Crystals that contain scandium: density and mean nearest-neighbour distance

The table lists the density and mean nearest-neighbour distance of 14 crystals that contain scandium, calculated with SevenNet-l3i5 in SevenNet 0.13.0.

```
crystal	structure	density (g/cm³)	mean nearest-neighbour distance (Å)
ScZn2Au	Heusler	9.27	2.79
ScCoTe	P4_2/mmc	6.61	2.68
ScCoTe	P-43m	6.53	2.64
La3ScO6	P3m1	6.03	2.31
Sc2Hf2InN5	R-3m	8.17	2.27
Sc3InN4	Pmmm	5.31	2.27
ScPb2SbO6	Fm-3m	8.20	2.19
Sr2ScNbO6	P4/mmm	4.92	2.16
YSc4Al3N8	Pm	4.39	2.14
La2ScAlO6	P4/mbm	6.03	2.07
ScAlIn2N4	Cm	5.24	2.01
ScAl4BN6	P3m1	3.24	1.83
Sc2Si2O7	C2/m	3.29	1.72
ScBO3	R-3c	3.35	1.54
```

Of all entries, ScZn2Au has the highest density, at 9.27 g/cm³, and ScAl4BN6 the lowest, at 3.24 g/cm³. The mean nearest-neighbour distance and the density largely increase together: the higher the density, the larger the mean nearest-neighbour distance in most cases. Against this tendency, the mean nearest-neighbour distance of ScPb2SbO6 (2.19 Å) is smaller than that of ScCoTe (P-43m) (2.64 Å), even though the density of ScPb2SbO6 (8.20 g/cm³) is higher than that of ScCoTe (P-43m) (6.53 g/cm³).